## Worked example with crystals of space group P4/mmm that contain oxygen: shear modulus, elastic constant C11 and elastic constant C13

The table below lists the shear modulus, elastic constant C11 and elastic constant C13 of 10 crystals of space group P4/mmm that contain oxygen, all calculated with PET-OMat-S in UPET.

| crystal | shear modulus (GPa) | C11 (GPa) | C13 (GPa) |
|---|---|---|---|
| Ba2VSbO6 | 91 | 276.25 | 73.02 |
| Sr2HfPbO6 | 73 | 271.31 | 66.66 |
| RbYV2O6 | 88 | 248.55 | 103.23 |
| Ba2VAsO6 | 89 | 244.95 | 71.03 |
| Ba2VBiO6 | 70 | 227.61 | 51.75 |
| Ba2VPO6 | 79 | 222.87 | 79.00 |
| RbYMo2O6 | 54 | 200.67 | 82.19 |
| BaFe2SnO6 | 52 | 171.27 | 104.04 |
| YCd4PO4 | 32 | 149.43 | 48.06 |
| YCd4SbO4 | 28 | 117.73 | 49.04 |

Among these crystals, Ba2VSbO6 has the highest elastic constant C11 (276.25 GPa). The lowest value, 117.73 GPa, is found for YCd4SbO4. Next, compare shear modulus and elastic constant C11. In this table, a higher shear modulus usually goes along with a higher elastic constant C11. Looking closely, Ba2VAsO6 and Sr2HfPbO6 do not fit the pattern. The shear modulus is 89 GPa for Ba2VAsO6 and 73 GPa for Sr2HfPbO6, while the elastic constant C11 is 244.95 GPa for Ba2VAsO6 and 271.31 GPa for Sr2HfPbO6, so the elastic constant C11 of Ba2VAsO6 is lower. If we average separately, the 5 crystals that contain vanadium reach a mean elastic constant C11 of 244.05 GPa, and the rest reach 182.08 GPa.